**Crystals that contain caesium: band gap on the k-point mesh and volume per atom**

For 8 crystals that contain caesium, the following table gives the band gap on the k-point mesh and volume per atom as calculated with PBE+U in VASP. A gap below 0.1 eV counts as zero. The mean atomic mass is included for reference and follows from the formula alone.

| crystal | structure | gap on the k-point mesh (eV) | volume per atom (Å³) | mean atomic mass (u) |
|---|---|---|---|---|
| CsNi4F13 | I-4 | 1.96 | 16.8 | 34 |
| Cs2RbMnF6 | I4/mmm | 1.72 | 20.7 | 52 |
| Cs4Rb2Mn2O5 | C2/m | 0.81 | 26.4 | 69 |
| Cs2MnTlF6 | R-3m | 0.00 | 24.0 | 64 |
| Cs2KNi2F7 | I4/mmm | 5.61 | 16.7 | 46 |
| Cs2Ni2O3 | P2_1/c | 1.90 | 26.8 | 62 |
| Cs2MnO3 | Cmce | 0.75 | 23.1 | 61 |
| Cs3Mn2NiO6 | P1 | 1.12 | 19.6 | 55 |

No crystal here goes above the band gap on the k-point mesh of Cs2KNi2F7, which is 5.61 eV, or below that of Cs2MnTlF6, which is 0.00 eV. On the whole, crystals with a higher mean atomic mass have a smaller band gap on the k-point mesh, though not every pair follows this. Not all crystals follow this pattern. The mean atomic mass is higher for Cs2Ni2O3 (62 u) than for Cs3Mn2NiO6 (55 u), whereas the band gap on the k-point mesh of Cs2Ni2O3 (1.90 eV) is larger than that of Cs3Mn2NiO6 (1.12 eV). On average, the band gap on the k-point mesh is 0.88 eV for the 5 crystals that contain manganese and 3.16 eV for the rest.